Calculated elastic constant C11 and minimum optical phonon frequency of crystals that contain strontium

This page gives calculated elastic constant C11 and minimum optical phonon frequency for 11 crystals that contain strontium. The calculations were done in UPET 0.3.1 at the PET-OMAD-S level.

| crystal | C11 (GPa) | min. optical phonon at Γ (cm⁻¹) |
|---|---|---|
| SrGaSnH (P3m1) | 99.9 | 107.0 |
| Sr6TiO8 (Fm-3m) | 184.3 | 71.6 |
| SrZn2As2 (P-3m1) | 116.1 | 69.1 |
| BaSrWMoO8 (I-4) | 103.6 | 68.5 |
| SrAl2Ag2 (I4/mmm) | 102.0 | 64.1 |
| SrCd2Si2 (I4/mmm) | 93.8 | 52.2 |
| Sr2Zn4InTl (R-3m) | 62.8 | 51.6 |
| SrAl2As2 (P6_3/mmc) | 110.6 | 48.2 |
| Sr2AlCdHg4 (R-3m) | 51.7 | 24.3 |
| SrHg2AsP (P4mm) | 82.9 | 15.8 |
| SrAuO2 (P4/mmm) | 258.2 | 15.4 |

There is no clear pattern linking the minimum optical phonon frequency to the elastic constant C11 in this table. Of all crystals in the table, SrGaSnH has the highest minimum optical phonon frequency (107.0 cm⁻¹) and SrAuO2 the lowest minimum optical phonon frequency (15.4 cm⁻¹).